Here are calculated effective electron mass, effective hole mass and minimum direct gap for 12 crystals of space group Cm. The calculations were done with LDA in GPAW 26.7.0. I used structures that had already been relaxed with r2SCAN+D3(BJ). I took the mean atomic mass straight from the formula, not from the calculations.

```
crystal	mean atomic mass (u)	electron mass (mₑ)	hole mass (mₑ)	minimum direct gap (eV)
Ga4Se3S	68.48	0.128	0.271	0.917
WMo3S8	60.68	0.723	0.736	1.481
AlIn7S8	67.95	0.152	0.276	0.807
ScSb3Te2Se4	98.13	0.226	0.838	0.812
Ga8Te2Se3S3	71.63	0.145	0.312	0.735
Ga2InSe3	81.86	0.082	0.147	0.421
Ga6TeSe5	78.40	0.099	0.198	0.610
ZrHfSe3S	89.78	0.432	0.248	0.379
Ga6Te2Se3S	78.54	0.136	0.266	0.659
Ga6Se5S	70.44	0.118	0.242	0.848
W3MoTeS7	83.29	0.580	0.779	1.511
WMoSe2S2	83.64	0.572	0.872	1.314
```

Minimum direct gap ranges from 0.379 eV for ZrHfSe3S up to 1.511 eV for W3MoTeS7. I see a general tendency for a larger effective hole mass to go with a larger minimum direct gap. One case against the trend: for Ga8Te2Se3S3 the effective hole mass is 0.312 mₑ and the minimum direct gap is 0.735 eV, for Ga6Se5S the effective hole mass is 0.242 mₑ and the minimum direct gap is 0.848 eV. The larger effective hole mass here comes with the smaller minimum direct gap. Of the entries, 3 contain molybdenum. Their mean minimum direct gap is 1.435 eV, while the other crystals come to 0.688 eV.